**How crystals of space group Pmm2 that contain arsenic compare in band gap, effective electron mass and density**

None of the numbers below were measured. The band gap, effective electron mass and density of these 6 crystals of space group Pmm2 that contain arsenic were calculated with LDA in VASP.

```
crystal      band gap (eV)  electron mass (mₑ)  density (g/cm³)
Ga4AsP3               1.21                0.34            4.588
Al4AsP3               1.19                0.30            2.764
Al3Ga3As2P4           1.18                0.33            3.774
Al6Sb2As3P            0.76                0.38            3.808
Al2In2SbAs3           0.44                0.05            4.978
In4AsP3               0.31                0.03            5.115
```

Here density and band gap pull in opposite directions. Where the density is higher, the band gap is usually smaller. Ga4AsP3 and Al3Ga3As2P4 go against this trend. Ga4AsP3 has the higher density (4.588 g/cm³ against 3.774 g/cm³), yet its band gap is larger, at 1.21 eV against 1.18 eV. Band gaps calculated with LDA usually come out smaller than measured ones.